**Results for crystals of space group P6_3/mmc: maximum zone-centre phonon frequency without LO shift, basal-plane Drude plasma energy, shear modulus and basal-plane product of resistivity and mean free path**

The 8 crystals of space group P6_3/mmc in the table below were calculated with PBEsol in the unnamed plane-wave code, and for each we give the maximum zone-centre phonon frequency without LO shift, basal-plane Drude plasma energy, shear modulus and basal-plane product of resistivity and mean free path.

```
crystal  max. phonon at Γ, no LO shift (cm⁻¹)  basal-plane Drude plasma energy (eV)  shear modulus (GPa)  basal-plane product of resistivity and mean free path (×10⁻¹⁶ Ω m²)
LaInGe                                  217.0                                 3.023                 33.3                                                                34.72
NaIn2                                   165.2                                 4.272                 11.7                                                                22.68
LaGaAu                                  180.0                                 3.553                 37.2                                                                21.37
YGaAu                                   205.6                                 4.293                 52.6                                                                20.34
OsB2                                    719.8                                 3.267                196.2                                                                18.55
Ti2In                                   274.6                                 2.465                 53.6                                                                16.81
LaZnSi                                  331.8                                 3.788                 61.2                                                                14.21
LiAuGe                                  345.5                                 5.777                 23.5                                                                13.85
```

- The maximum zone-centre phonon frequency without LO shift is highest for OsB2 (719.8 cm⁻¹) and lowest for NaIn2 (165.2 cm⁻¹).
- Crystals with a higher maximum zone-centre phonon frequency without LO shift tend to have a smaller basal-plane product of resistivity and mean free path, though not necessarily without exceptions.
- Compare LaInGe and LaGaAu. LaInGe has the higher maximum zone-centre phonon frequency without LO shift, 217.0 cm⁻¹ against 180.0 cm⁻¹, yet the basal-plane product of resistivity and mean free path of LaInGe, at 34.72 ×10⁻¹⁶ Ω m², is larger than the 21.37 ×10⁻¹⁶ Ω m² of LaGaAu.